## Survey of crystals of space group P2/m: volume per atom and density of states near the Fermi level

Calculations with rVV10 in the unnamed code give the volume per atom and density of states near the Fermi level of the 12 crystals of space group P2/m listed below. Unlike the other columns, the mean atomic mass comes from the chemical formula, not from the calculations.

| crystal | volume per atom (Å³) | mean atomic mass (u) | DOS within 0.2 eV of the Fermi level (states/eV per atom) |
|---|---|---|---|
| IrOsTe4 | 26.1 | 148.81 | 0.9 |
| ZrMoTe4 | 28.3 | 116.26 | 0.8 |
| NbPtSe4 | 23.3 | 100.64 | 0.6 |
| PtWTe4 | 27.6 | 148.22 | 0.6 |
| ZrTaTe4 | 29.6 | 130.43 | 0.6 |
| VSnAs2Cl2 | 22.8 | 65.07 | 0.6 |
| TaSnTe4 | 31.9 | 135.01 | 0.5 |
| CrCuBr4 | 24.8 | 72.53 | 0.5 |
| HfSnTe2Se2 | 30.6 | 118.39 | 0.4 |
| HfPtTe4 | 29.7 | 147.33 | 0.4 |
| MoSnS4 | 21.5 | 57.15 | 0.4 |
| TiSnS4 | 21.7 | 49.14 | 0.2 |

As a rule, though not without exceptions, a higher mean atomic mass goes with a larger volume per atom in this table. The tendency does not hold for IrOsTe4 and HfSnTe2Se2. The mean atomic mass of IrOsTe4 is higher (148.81 u against 118.39 u), but its volume per atom is smaller (26.1 Å³ against 30.6 Å³). A mean volume per atom of 29.1 Å³ holds for the 7 crystals that contain tellurium, against 22.8 Å³ for the rest.